**Crystals of four elements: volume per atom, formation energy and maximum atomic spin moment**

The table gives volume per atom, formation energy and maximum atomic spin moment of 13 crystals of four elements. These are calculated values, obtained with PBE in VASP 6.6.1.

| crystal | structure | volume per atom (Å³) | formation energy (eV/atom) | max. spin moment of an atom (μB) |
|---|---|---|---|---|
| Nb3Mn4RuC2 | P4/mbm | 11.96 | −0.078 | 0.0 |
| La4Ni6Rh6Si | Im-3m | 16.63 | −0.440 | 0.3 |
| Ba2ZnReO6 | Fm-3m | 13.71 | −2.146 | 0.7 |
| Mn6Ga2CN | P4/mmm | 10.89 | −0.242 | 1.3 |
| Zr6Ga16FeOs6 | Fm-3m | 16.53 | −0.328 | 1.4 |
| Hf3Mn2CrSi6 | Immm | 14.46 | −0.637 | 1.5 |
| ScTi4Fe5Sn5 | R3m | 18.77 | −0.097 | 1.7 |
| VMn3Mo2C4 | Amm2 | 9.32 | 0.156 | 2.0 |
| HfCr2AlN4 | P2/m | 9.61 | −0.908 | 2.5 |
| CrCuAsBr | R3m | 20.65 | −0.006 | 3.1 |
| BaMnBiP | I4/mmm | 27.83 | −0.541 | 3.4 |
| MnFe2Ni7Pt2 | Pmmm | 12.13 | −0.164 | 3.5 |
| ScTiFe2O6 | R3 | 10.91 | −2.272 | 3.8 |

ScTiFe2O6 has the largest maximum atomic spin moment in the table, at 3.8 μB. Nb3Mn4RuC2 has the smallest, at 0.0 μB. There is no clear trend between the maximum atomic spin moment and the formation energy here. Grouped by whether they contain carbon: mean maximum atomic spin moment is 1.1 μB for the 3 that do and 2.2 μB for those that do not.